## Point defects in crystals that contain silicon: calculated defect formation energy and outward shift of the neighbours

For 13 point defects in crystals that contain silicon we calculated the defect formation energy and outward shift of the neighbours with PET-OMat-S, using UPET 0.3.1. The results are collected in the table below.

| crystal | crystal structure | defect | defect formation energy (eV) | mean outward shift of neighbours (Å) |
|---|---|---|---|---|
| Si3Ge4Sn | R3m | Ge vacancy (site 8 of 8), cell of 47 atoms | 0.0 | −0.481 |
| TiPtSi | half-Heusler | Pt vacancy, cell of 23 atoms | 3.4 | −0.135 |
| ZrTi3Si4 | Pm | Ti vacancy (site 3 of 3), cell of 31 atoms | 3.2 | −0.044 |
| SiGe | P2_1/m | Si-on-Ge antisite (next to 1 Ge and 3 Si), +2% biaxial strain in the (001) plane, cell of 64 atoms | 0.0 | −0.043 |
| Si5Ge3 | Cmm2 | Si-on-Ge antisite (next to 1 Ge and 3 Si), cell of 32 atoms | −0.1 | −0.041 |
| Si2Ge5Sn | R3m | Si-on-Ge antisite (site 4 of 5), cell of 32 atoms | 0.1 | −0.039 |
| Si2Ge3Sn | Cm | Si-on-Ge antisite (site 1 of 6), cell of 24 atoms | 0.1 | −0.039 |
| HfTi3Si4 | Pm | Si vacancy (site 4 of 4), cell of 31 atoms | 2.4 | −0.025 |
| RuSi | P2_13 | Ru-on-Si antisite, cell of 32 atoms | 3.9 | −0.003 |
| YbSi | Cmcm | Yb vacancy, cell of 31 atoms | 3.1 | 0.002 |
| HfCoNiSi2 | I-4m2 | Ni-on-Co antisite, cell of 25 atoms | −0.1 | 0.017 |
| Ti2SiGe | Pmmm | Ge-on-Ti antisite (site 2 of 2), cell of 32 atoms | 1.6 | 0.026 |
| Ba5Si3 | P4/ncc | Si vacancy (next to 1 Si), cell of 31 atoms | 1.3 | 0.034 |

Comparing the defect formation energy column with the outward shift of the neighbours column, we find no clear pattern between the two. The defect energies are for neutral defects, with atoms exchanged against the pure elements.